This table holds 7 sheets that contain selenium. For each one it gives the electron affinity, minimum direct gap and ionisation energy, as calculated with RPBE+D3 in VASP 6.6.1. The structures used here come from an earlier relaxation with PBE+D3(BJ).

| crystal | form | electron affinity (eV) | minimum direct gap (eV) | ionisation energy (eV) |
|---|---|---|---|---|
| SnSeS | 3 layers | 5.1 | 1.094 | 6.1 |
| Sn2SeS3 | 3 layers | 5.1 | 1.306 | 6.3 |
| Sn2Se3S | 2 layers | 5.2 | 0.900 | 6.0 |
| InSe | 3 layers | 4.5 | 0.974 | 5.4 |
| BiSb3Te4Se2 | single layer | 4.1 | 1.023 | 4.9 |
| Ga2SeS | 4 layers | 3.7 | 1.520 | 5.3 |
| As2Se3 | 3 layers | 4.3 | 0.765 | 5.0 |

Sn2Se3S has the largest electron affinity in the table, 5.2 eV. Ga2SeS has the smallest, 3.7 eV. The electron affinity and the ionisation energy tend to rise together. A larger electron affinity usually comes with a higher ionisation energy. Sn2SeS3 and Sn2Se3S are a counterexample. With 5.2 eV against 5.1 eV, Sn2Se3S has the larger electron affinity. But its ionisation energy is lower: 6.0 eV, against 6.3 eV for Sn2SeS3.